Sheets that contain sulfur: effective electron mass and mean nearest-neighbour distance

Each of the 14 sheets that contain sulfur below appears with its effective electron mass and mean nearest-neighbour distance. The values come from calculations with r2SCAN in GPAW.

| crystal | electron mass (mₑ) | mean nearest-neighbour distance (Å) |
|---|---|---|
| PdS2 | 0.8 | 2.1740 |
| Cu2WS4 | 1.3 | 2.2555 |
| Al2SeS | 0.5 | 2.3846 |
| ZnSnS2 | 0.6 | 2.4207 |
| W3MoSe2S6 | 0.4 | 2.4256 |
| GeSn2Se3S3 | 0.3 | 2.5210 |
| HfS2 | 0.5 | 2.5481 |
| HfSn3S8 | 0.3 | 2.5611 |
| ZrSn2Se3S3 | 0.4 | 2.5911 |
| GaGe2SbS5 | 0.6 | 2.5921 |
| In3Se2S | 0.2 | 2.5965 |
| In4Se3S | 0.2 | 2.6026 |
| InGe2SbS5 | 0.3 | 2.6425 |
| Bi2S3 | 0.2 | 2.7816 |

The mean nearest-neighbour distance and the effective electron mass mostly move in opposite directions in this table. One exception involves GaGe2SbS5 and W3MoSe2S6. Although GaGe2SbS5 has the larger mean nearest-neighbour distance, with 2.5921 Å against 2.4256 Å, its effective electron mass of 0.6 mₑ is larger than that of W3MoSe2S6, 0.4 mₑ. Another pair runs against the tendency. Although ZrSn2Se3S3 shows the larger mean nearest-neighbour distance (2.5911 Å, compared with 2.5210 Å for GeSn2Se3S3), its effective electron mass of 0.4 mₑ is larger than that of GeSn2Se3S3 (0.3 mₑ).